Listed here are 7 crystals with the zinc-blende structure that contain selenium with their Poisson's ratio, shear modulus and lattice parameter a. All values were calculated with PET-MAD-S 1.6 in UPET 0.3.1.

\begin{tabular}{lrrr}
\hline
crystal & Poisson's ratio & shear modulus (GPa) & a (Å) \\
\hline
BeSe & 0.21 & 55.92 & 5.16 \\
ZnSe & 0.29 & 29.85 & 5.67 \\
MgSe & 0.34 & 17.41 & 5.95 \\
CuSe & 0.40 & 16.91 & 5.43 \\
CdSe & 0.36 & 15.17 & 6.13 \\
HgSe & 0.37 & 12.63 & 6.20 \\
AgSe & 0.47 & 4.21 & 5.90 \\
\hline
\end{tabular}

On the whole, the shear modulus runs against the Poisson's ratio, with a higher Poisson's ratio usually accompanied by a lower shear modulus. Compared with CdSe, CuSe has the higher Poisson's ratio (0.40 against 0.36), but its shear modulus, 16.91 GPa, is higher than the 15.17 GPa of CdSe. Down one group of the periodic table, with all else unchanged, the shear modulus decreases at every step: ZnSe 29.85 GPa, CdSe 15.17 GPa, HgSe 12.63 GPa. Of all entries, BeSe has the highest shear modulus (55.92 GPa) and AgSe the lowest (4.21 GPa).